Calculations with MACE-MPA-0, performed in MACE 0.3.16, provide the distance to the site's neighbours, change in volume per atom and substitution energy of 14 bismuth-doped crystals, which are shown in the table.

```
crystal      crystal structure                      defect  mean distance to neighbours (Å)  change in volume (%)  substitution energy (eV)
CdAs2                   I4_122  Bi-doped, cell of 24 atoms                             2.89                 1.799                     0.362
SnPbSe2                   R-3m  Bi-doped, cell of 28 atoms                             3.01                 0.217                     0.543
NaSnP                   P6_3mc  Bi-doped, cell of 24 atoms                             2.71                 1.302                     0.725
Si5Sn                     P3m1  Bi-doped, cell of 24 atoms                             2.67                 0.231                     0.777
Nb4Co4Sn3Pb              P-43m  Bi-doped, cell of 24 atoms                             2.59                 0.488                     0.932
Hf3Sb                 P6_3/mmc  Bi-doped, cell of 24 atoms                             3.15                 0.871                     0.956
SiGe               zinc blende  Bi-doped, cell of 54 atoms                             2.67                 1.254                     0.980
Cu2ZnSnS4                I-42m  Bi-doped, cell of 32 atoms                             2.72                 2.819                     1.866
Ru4SiGe3                    R3  Bi-doped, cell of 32 atoms                             2.64                 2.701                     2.666
Pd2Si                    P-62m  Bi-doped, cell of 27 atoms                             2.69                 4.336                     2.947
TiSiC2                    P3m1  Bi-doped, cell of 36 atoms                             2.25                 1.955                     3.498
Ta2NbN3                  P-62m  Bi-doped, cell of 36 atoms                             2.37                 2.464                     5.955
Y2Si2O7                   C2/m  Bi-doped, cell of 33 atoms                             2.13                 4.018                     7.108
Ba2ZrO4                 I4/mmm  Bi-doped, cell of 35 atoms                             2.24                 1.718                     7.248
```

A higher substitution energy usually goes together with a smaller distance to the site's neighbours in this table. The comparison of Bi-doped Pd2Si with Bi-doped Nb4Co4Sn3Pb runs against this pattern. Although Bi-doped Pd2Si has a higher substitution energy (2.947 eV versus 0.932 eV), its distance to the site's neighbours of 2.69 Å is larger than that of Bi-doped Nb4Co4Sn3Pb (2.59 Å). Averaged over the 5 crystals that contain tin, the substitution energy is 0.969 eV. For the remaining crystals the mean is 3.524 eV.

These are neutral defects, and their energies assume that atoms are exchanged with the pure elements.